**Point defects in crystals that contain scandium: density of states near the Fermi level, distance to the site's neighbours and change in volume per atom**

Here we turn to 7 point defects in crystals that contain scandium. Their density of states near the Fermi level, distance to the site's neighbours and change in volume per atom, as calculated with r2SCAN in VASP, are listed in the table that follows.

| crystal | crystal structure | defect | DOS within 0.4 eV of the Fermi level (states/eV per atom) | mean distance to neighbours (Å) | change in volume (%) |
|---|---|---|---|---|---|
| Sc2Al | P6_3/mmc | Zn-doped, cell of 36 atoms | 0.99 | 3.0813 | -0.2 |
| ScRu2 | P6_3/mmc | 25% Hf | 0.96 | 3.0547 | -0.2 |
| ScOs2 | P6_3/mmc | 25% Zr | 0.86 | 3.0848 | 0.3 |
| Sc4Ge3 | I-43d | 16.7% Sn | 0.48 | 2.9620 | 3.2 |
| ScAl3 | Cu3Au type | 6.25% Ti | 0.30 | 2.8462 | -0.6 |
| ScB2 | P6/mmm | O-doped, cell of 24 atoms | 0.25 | 2.0787 | 0.8 |
| ScN | rock salt | 6.25% Zr | 0.07 | 2.2383 | 0.2 |

Of the crystals in the table, Zn-doped Sc2Al has the highest density of states near the Fermi level, 0.99 states/eV per atom, and ScN with 6.25% Zr the lowest, 0.07 states/eV per atom. We can see a general tendency here: where the distance to the site's neighbours is larger, the density of states near the Fermi level is mostly higher as well. The tendency does not hold for ScOs2 with 25% Zr and Zn-doped Sc2Al. With a larger distance to the site's neighbours (3.0848 Å against 3.0813 Å), ScOs2 with 25% Zr still has a lower density of states near the Fermi level (0.86 states/eV per atom against 0.99 states/eV per atom).